**The static permittivity, lattice parameter c, refractive index and bulk modulus of crystals of space group P1 that contain oxygen**

Here we compare 11 crystals of space group P1 that contain oxygen. For each, the table gives the static permittivity, lattice parameter c, refractive index and bulk modulus. These were calculated with PBEsol, using VASP 6.6.1.

```
crystal      static relative permittivity   c (Å)  long-wavelength refractive index  bulk modulus (GPa)
TiSiGeSnO8                           5.53  7.5731                               1.7                  11
SiGeSnO6                             6.49  5.7701                               1.8                  29
BPSO3                                6.14  4.9746                               1.9                  54
YScSiGeO7                           11.11  5.5555                               1.9                 136
ScInSiGeO7                          11.25  5.4478                               1.9                 144
Ti2SiGeN4O2                          9.16  5.6746                               2.2                  94
ZrHf2SnO8                           18.61  5.3640                               2.2                 211
YScTa2O8                            23.24  5.2917                               2.3                 129
Ti3GeN4O2                           10.74  5.8185                               2.3                  91
BPS3O                                7.85  5.1934                               2.4                  44
Ta2SbAsO8                           22.80  5.5325                               2.4                  80
```

The highest bulk modulus in the table is that of ZrHf2SnO8. The lowest is that of TiSiGeSnO8. The bulk modulus and the static permittivity tend to go together. A higher bulk modulus mostly comes with a higher static permittivity. Compare YScSiGeO7 with Ta2SbAsO8. The bulk modulus of YScSiGeO7 is higher, 136 GPa against 80 GPa. But the static permittivity of YScSiGeO7 is lower, 11.11 against 22.80. Consider the 3 crystals that contain scandium. Their bulk modulus averages 136 GPa. For all other crystals, the average is 77 GPa.